### Films with (11-20) faces compared by mean nearest-neighbour distance, electron affinity, ionisation energy and band gap

For 16 films with (11-20) faces, the mean nearest-neighbour distance, electron affinity, ionisation energy and band gap were computed with r2SCAN, using VASP 6.6.1. The results are given in the table.

```
crystal             crystal structure    film  mean nearest-neighbour distance (Å)  electron affinity (eV)  ionisation energy (eV)  band gap (eV)
Cs2PtC2(11-20)                  P-3m1   8.6 Å                                2.154                    1.25                   2.056          0.803
Mg3Se2S(11-20)                   P3m1   4.1 Å                                2.418                    2.97                   6.356          3.390
Mg2Cd3Te5(11-20)                  R3m   4.6 Å                                2.742                    3.12                   5.862          2.744
Sn2Pb3Se4S(11-20)                 R3m   8.5 Å                                2.768                    3.38                   4.573          1.190
ZnCdHgTe3(11-20)                 P3m1   4.5 Å                                2.672                    3.40                   5.517          2.119
Zn2TeS(11-20)                     R3m   8.1 Å                                2.366                    3.41                   5.736          2.327
Zn2CdSe3(11-20)                  P3m1   6.1 Å                                2.440                    3.75                   5.936          2.184
SrAgAs(11-20)                P6_3/mmc   6.7 Å                                2.752                    3.93                   4.081          0.146
ZnCdSe2(11-20)                    R3m   8.3 Å                                2.464                    3.98                   6.012          2.034
Al3Ga2Sb4P(11-20)                 R3m   8.5 Å                                2.556                    4.04                   5.075          1.030
Ge2SnTe2Se(11-20)                P3m1   8.4 Å                                2.716                    4.05                   4.987          0.936
ZnHgTeSe(11-20)                  P3m1  10.8 Å                                2.524                    4.42                   5.555          1.130
Ga2In3As3P2(11-20)                R3m   6.2 Å                                2.476                    4.57                   5.312          0.745
MgGeSb2(11-20)                   P3m1   8.9 Å                                2.634                    4.75                   4.917          0.171
GaAlAs2(11-20)                    R3m   6.0 Å                                2.438                    4.87                   5.463          0.597
CdO(11-20)                   wurtzite   7.3 Å                                2.144                    5.04                   6.031          0.992
```

The ionisation energy ranges from 2.056 eV for Cs2PtC2(11-20) to 6.356 eV for Mg3Se2S(11-20). Crystals with a higher ionisation energy mostly have a larger band gap as well, though this is a tendency and not a strict rule. GaAlAs2(11-20) and Sn2Pb3Se4S(11-20) go against this trend. GaAlAs2(11-20) has the higher ionisation energy of the two (5.463 eV against 4.573 eV), yet its band gap (0.597 eV) is smaller than that of Sn2Pb3Se4S(11-20) (1.190 eV). If we separate out the 5 crystals that contain cadmium, their mean ionisation energy comes to 5.872 eV, against 4.919 eV for the rest. Although the ionisation energy of ZnCdHgTe3(11-20) (5.517 eV) is close to that of GaAlAs2(11-20) (5.463 eV), their band gaps differ clearly, at 2.119 eV and 0.597 eV.